Crystals of space group Imm2: calculated maximum zone-centre phonon frequency without LO shift, minimum optical phonon frequency and mean nearest-neighbour distance

The table below lists the maximum zone-centre phonon frequency without LO shift, minimum optical phonon frequency and mean nearest-neighbour distance of 9 crystals of space group Imm2, calculated at the PET-OMat-S level with UPET 0.3.1. Unlike the other columns, the mean atomic mass was obtained from the formula rather than from the calculations.

```
crystal     mean atomic mass (u)  max. phonon at Γ, no LO shift (cm⁻¹)  min. optical phonon at Γ (cm⁻¹)  mean nearest-neighbour distance (Å)
V4Ru4N                      69.1                                 600.3                              -45                               2.1372
Ga3SbPN                     62.7                                 416.1                               66                               2.2719
ZrHf2Nb2N5                  70.4                                 531.0                             -158                               2.2292
MgHg2S3                     86.9                                 328.4                               29                               2.5113
SrAl2In2                    74.2                                 285.8                               27                               2.9102
Ge9Pb                       86.1                                 266.5                               36                               2.5238
HfMoN2                      75.6                                 574.7                              104                               2.2155
TiTaVGe3                    82.9                                 286.9                              -59                               2.5477
Eu2MnCrSb4                 112.2                                 192.2                               24                               2.9872
```

Across the table, the mean nearest-neighbour distance generally runs opposite to the maximum zone-centre phonon frequency without LO shift: where the maximum zone-centre phonon frequency without LO shift is higher, the mean nearest-neighbour distance is usually smaller. This trend does not hold for every pair, however. Of SrAl2In2 and Ge9Pb, SrAl2In2 has the higher maximum zone-centre phonon frequency without LO shift (285.8 cm⁻¹ against 266.5 cm⁻¹), yet its mean nearest-neighbour distance (2.9102 Å) is larger than that of Ge9Pb (2.5238 Å).

Negative entries among the phonon frequencies in this table stand for imaginary modes, and their presence means that the corresponding structure is unstable in this form.